The table below lists the mean nearest-neighbour distance and band gap of 9 single layers that contain iodine, all calculated with PBEsol in GPAW 26.7.0.

\begin{tabular}{lrr}
\hline
crystal & mean nearest-neighbour distance (Å) & band gap (eV) \\
\hline
YCI & 2.24 & 0.00 \\
RhIrAs2I2 & 2.54 & 0.00 \\
IrAsI & 2.55 & 0.00 \\
Zr2Hf2P4I3Cl & 2.63 & 1.09 \\
Y3I2Cl & 2.84 & 0.00 \\
AsI3 & 2.85 & 2.24 \\
CdIBr & 2.85 & 2.60 \\
SbI3 & 3.01 & 2.18 \\
BiI3 & 3.07 & 2.56 \\
\hline
\end{tabular}

Crystals with a larger mean nearest-neighbour distance tend to have a larger band gap as well, though this is a tendency and not a strict rule. For SbI3 and CdIBr the rule breaks down. The mean nearest-neighbour distance is 3.01 Å for SbI3 and 2.85 Å for CdIBr, while the band gap is 2.18 eV for SbI3 and 2.60 eV for CdIBr, so the band gap of SbI3 is smaller. For Y3I2Cl the mean nearest-neighbour distance is 2.84 Å and the band gap is 0.00 eV. For AsI3 the mean nearest-neighbour distance is almost the same, 2.85 Å, but the band gap is 2.24 eV.